### Defect formation energy and maximum gap near the Fermi level of nitrogen vacancies in crystals that contain nitrogen

What we had here were 15 nitrogen vacancies in crystals that contain nitrogen, and for each of them we calculated the defect formation energy and maximum gap near the Fermi level with PBE, using Quantum ESPRESSO.

<table>
<tr><th>crystal</th><th>crystal structure</th><th>defect</th><th>defect formation energy (eV)</th><th>max. gap near the Fermi level (eV)</th></tr>
<tr><td>GaAlN2</td><td>R-3m</td><td>N vacancy, cell of 27 atoms</td><td>3.7</td><td>1.91</td></tr>
<tr><td>Ga3InN4</td><td>Pm</td><td>N vacancy (site 4 of 4), cell of 31 atoms</td><td>1.9</td><td>1.83</td></tr>
<tr><td>AlIn3N4</td><td>Pm</td><td>N vacancy (site 3 of 4), cell of 31 atoms</td><td>1.9</td><td>1.38</td></tr>
<tr><td>Si2GeN4</td><td>Pm</td><td>N vacancy (site 4 of 8), cell of 27 atoms</td><td>4.3</td><td>1.33</td></tr>
<tr><td>Si3Ge3N8</td><td>Cc</td><td>N vacancy (site 2 of 8), cell of 27 atoms</td><td>4.4</td><td>1.25</td></tr>
<tr><td>AlGa3In4N8</td><td>P-4</td><td>N vacancy (next to 1 Ga and 3 In), cell of 31 atoms</td><td>1.6</td><td>1.11</td></tr>
<tr><td>Ge3Sn3N8</td><td>R3</td><td>N vacancy (next to 3 Sn), cell of 27 atoms</td><td>0.4</td><td>0.97</td></tr>
<tr><td>AlGa4InN6</td><td>P3m1</td><td>N vacancy (site 5 of 6), cell of 35 atoms</td><td>4.8</td><td>0.84</td></tr>
<tr><td>ScAl2InN4</td><td>R3m</td><td>N vacancy (next to 3 Al and 3 Sc), cell of 31 atoms</td><td>4.0</td><td>0.83</td></tr>
<tr><td>GaInN2</td><td>P3m1</td><td>N vacancy (site 1 of 6), cell of 35 atoms</td><td>2.3</td><td>0.63</td></tr>
<tr><td>Sc4InN5</td><td>R-3m</td><td>N vacancy (site 1 of 3), cell of 29 atoms</td><td>3.4</td><td>0.60</td></tr>
<tr><td>YSc3In2N6</td><td>Pmm2</td><td>N vacancy (site 5 of 6), cell of 23 atoms</td><td>2.1</td><td>0.49</td></tr>
<tr><td>Sn3N4</td><td>Fd-3m</td><td>N vacancy, cell of 27 atoms</td><td>1.4</td><td>0.28</td></tr>
<tr><td>YSc3Al2N6</td><td>P3m1</td><td>N vacancy (site 5 of 6), cell of 47 atoms</td><td>3.5</td><td>0.27</td></tr>
<tr><td>Sc4AlN5</td><td>R-3m</td><td>N vacancy (site 2 of 3), cell of 39 atoms</td><td>3.5</td><td>0.26</td></tr>
</table>

The highest defect formation energy in the table belonged to the N vacancy in AlGa4InN6 (4.8 eV), and the lowest defect formation energy belonged to the N vacancy in Ge3Sn3N8 (0.4 eV). The defect formation energies and maximum gaps near the Fermi level in the table did not line up in any clear way.

All defects were taken as neutral, with energies referred to atoms exchanged with the pure elements.